The energy above the bulk, layer spacing, band gap and ionisation energy given below for 6 sheets that contain oxygen were obtained from PBE+D3(BJ) calculations performed with the unnamed code.

```
crystal      form  energy above the bulk (J/m²)  layer spacing (Å)  band gap (eV)  ionisation energy (eV)
AlHO2    2 layers                          1.08               5.98            4.5                    5.74
Nb2O5    2 layers                          0.55               7.11            2.8                    9.26
HgSO4    2 layers                          0.60               4.91            1.9                    7.15
Au2SO4   2 layers                          0.33               4.13            1.4                    5.74
WMoO4    5 layers                          0.50               5.00            0.8                    6.20
SnO      3 layers                          0.57               4.79            0.5                    4.29
```

Nb2O5 shows the largest layer spacing of all entries, 7.11 Å. At the other end of the range lies Au2SO4, with 4.13 Å. Crystals with a larger band gap generally also have a larger layer spacing, although the trend is not without exceptions. A comparison of AlHO2 and Nb2O5 runs against this tendency. AlHO2 has the larger band gap of the two (4.5 eV against 2.8 eV), while its layer spacing (5.98 Å) is smaller than that of Nb2O5 (7.11 Å).